For 9 crystals of space group R3 that contain carbon, the density, mean nearest-neighbour distance and band gap were computed at the PBE level with GPAW. The results are collected in the table. It is usual for band gaps from PBE to fall below the measured ones. Slightly too low densities are usually obtained with PBE, since its volumes are slightly larger than measured.

```
crystal,density (g/cm³),mean nearest-neighbour distance (Å),band gap (eV)
Si3C,2.67,1.95,0.29
Si12GeC3,3.10,2.00,0.00
Si3C3N8,3.04,1.45,1.87
Si7C,2.70,2.10,0.00
Si5GeSnC5,4.19,1.96,1.59
Si6GeC,3.20,2.13,0.00
Si5SnC6,4.02,1.92,2.40
Ca4Si6BC,2.65,2.32,0.00
Si12Ge3C,3.33,2.25,0.00
```

Crystals with a larger mean nearest-neighbour distance tend to have a smaller band gap. This tendency is not followed by Si5GeSnC5 and Si3C. Although Si5GeSnC5 has the larger mean nearest-neighbour distance (1.96 Å against 1.95 Å), its band gap is larger (1.59 eV against 0.29 eV).

The mean nearest-neighbour distance ranges from 1.45 Å for Si3C3N8 to 2.32 Å for Ca4Si6BC. The band gap is 0.29 eV for Si3C and 1.59 eV for Si5GeSnC5, a clear difference, even though the mean nearest-neighbour distance is almost the same (1.95 Å and 1.96 Å).